For 10 crystals that contain arsenic, the density, mean nearest-neighbour distance and formation energy were computed at the r2SCAN level with the unnamed code. The results are collected in the table.

| crystal | density (g/cm³) | mean nearest-neighbour distance (Å) | formation energy (eV/atom) |
|---|---|---|---|
| In6Sb2As3P (P3m1) | 6.759 | 2.837 | −0.11 |
| Nb3As (Pm-3n) | 8.727 | 2.638 | −0.44 |
| MoAs (NiAs type) | 8.775 | 2.553 | −0.24 |
| GaIn3As4 (Pmm2) | 5.496 | 2.552 | −0.39 |
| MoAs (P6_3/mmc) | 8.776 | 2.548 | −0.26 |
| Y2BeAs2Te (P-6m2) | 4.339 | 2.509 | −1.08 |
| Zn6As3BrCl2 (P31m) | 4.303 | 2.417 | −0.52 |
| Ga3B2As5 (R3m) | 5.278 | 2.237 | −0.12 |
| Si3As3N (P6_3/m) | 3.776 | 2.010 | −0.07 |
| LiMnAsO4 (Pnma) | 4.125 | 1.821 | −1.86 |

- Crystals with a higher density tend to have a larger mean nearest-neighbour distance as well.
- Against this trend, the mean nearest-neighbour distance of MoAs (P6_3/mmc) (2.548 Å) is smaller than that of In6Sb2As3P (2.837 Å), even though the density of MoAs (P6_3/mmc) (8.776 g/cm³) is higher than that of In6Sb2As3P (6.759 g/cm³).
- The density ranges from 3.776 g/cm³ for Si3As3N to 8.776 g/cm³ for MoAs (P6_3/mmc).

Calculations of this kind do not show whether all of these crystals can be made. Some of them exist only on paper.